### Overview of the calculated change in volume per atom, density of states near the Fermi level and distance to the site's neighbours of point defects in crystals that contain silicon

Listed below are the change in volume per atom, density of states near the Fermi level and distance to the site's neighbours of 11 point defects in crystals that contain silicon, as calculated with r2SCAN+SOC using the unnamed code.

| crystal | crystal structure | defect | change in volume (%) | DOS within 0.4 eV of the Fermi level (states/eV per atom) | mean distance to neighbours (Å) |
|---|---|---|---|---|---|
| HfSi | Pnma | 25% Nb | −2.4 | 0.34 | 2.7003 |
| BaSi2 | CdI2 type | Ta-doped, cell of 27 atoms | −2.1 | 0.40 | 2.7691 |
| Y5Si3 | P6_3/mcm | Zr-doped, cell of 32 atoms | −1.4 | 0.60 | 2.9999 |
| HfNi2Si2 | I4/mmm | Ta-doped, cell of 45 atoms | −0.6 | 0.51 | 2.9398 |
| WSi4C5 | R3m | V-doped, cell of 40 atoms | −0.5 | 0.20 | 1.9650 |
| V3Si | Pm-3n | As-doped, cell of 32 atoms | 0.3 | 1.15 | 2.6429 |
| LaSi | Pnma | As-doped, cell of 32 atoms | 0.5 | 0.73 | 2.9329 |
| ThSi2 | I4_1/amd | 10% La | 0.6 | 0.61 | 3.1855 |
| Ti3WSi8 | Amm2 | In-doped, cell of 36 atoms | 1.7 | 0.36 | 2.6355 |
| AlCo2Si2 | P-3m1 | Pt-doped, cell of 30 atoms | 2.3 | 0.27 | 2.5615 |
| Ta2Si | I4/mcm | 25% Sn | 5.3 | 0.49 | 2.7419 |

- Where the density of states near the Fermi level is higher, the distance to the site's neighbours is mostly larger too.
- Counter to this tendency, the distance to the site's neighbours of As-doped V3Si (2.6429 Å) is smaller than that of Ta-doped HfNi2Si2 (2.9398 Å), even though the density of states near the Fermi level of As-doped V3Si is higher (1.15 states/eV per atom vs 0.51 states/eV per atom).
- The density of states near the Fermi level is highest for As-doped V3Si (1.15 states/eV per atom) and lowest for V-doped WSi4C5 (0.20 states/eV per atom).